## Crystals of space group Pmm2: density of states near the Fermi level, formation energy, density and mean nearest-neighbour distance

For 6 crystals of space group Pmm2, the table gives the density of states near the Fermi level, formation energy, density and mean nearest-neighbour distance as PBEsol calculations in GPAW yield them.

| crystal | DOS within 0.2 eV of the Fermi level (states/eV per atom) | formation energy (eV/atom) | density (g/cm³) | mean nearest-neighbour distance (Å) |
|---|---|---|---|---|
| ScGaTe2H2 | 0.2 | -0.3692 | 5.9 | 2.223 |
| InCuTeO | 0.3 | -0.4220 | 6.6 | 2.233 |
| TiMoC2 | 0.9 | -0.1396 | 6.7 | 2.160 |
| AlGaCu6 | 0.3 | -0.1635 | 8.2 | 2.566 |
| In2CoAu4Sn | 0.8 | 0.0254 | 13.0 | 2.740 |
| CoPtW2 | 0.6 | -0.0952 | 18.4 | 2.672 |

Crystals with a larger mean nearest-neighbour distance tend to have a higher density as well. One exception involves ScGaTe2H2 and TiMoC2. Although ScGaTe2H2 has the larger mean nearest-neighbour distance, with 2.223 Å against 2.160 Å, its density of 5.9 g/cm³ is lower than that of TiMoC2, 6.7 g/cm³.